The table below lists the minimum direct gaps of 9 crystals that contain carbon, which we calculate with SCC-DFTB+LJ in DFTB+. We use crystal structures that were relaxed beforehand with HSE06+D3. The mean atomic mass in the table is not a result of the calculations but follows from the formula.

| crystal | structure | minimum direct gap (eV) | mean atomic mass (u) |
|---|---|---|---|
| H3C4O | P2_1/c | 3.6 | 8.38 |
| H6C8O | P2_1 | 3.2 | 7.88 |
| H3C5 | P2_1/c | 3.1 | 7.88 |
| H12C11S | P-1 | 2.8 | 7.34 |
| H3C4S | P2_1/c | 2.7 | 10.39 |
| H6C8S | P2_1 | 2.7 | 8.95 |
| H11C16N3 | P-1 | 2.4 | 8.18 |
| H4C8N | P-1 | 2.1 | 8.78 |
| H15C14SO | P-1 | 1.7 | 7.46 |

The table shows no clear relation between the mean atomic mass and the minimum direct gap.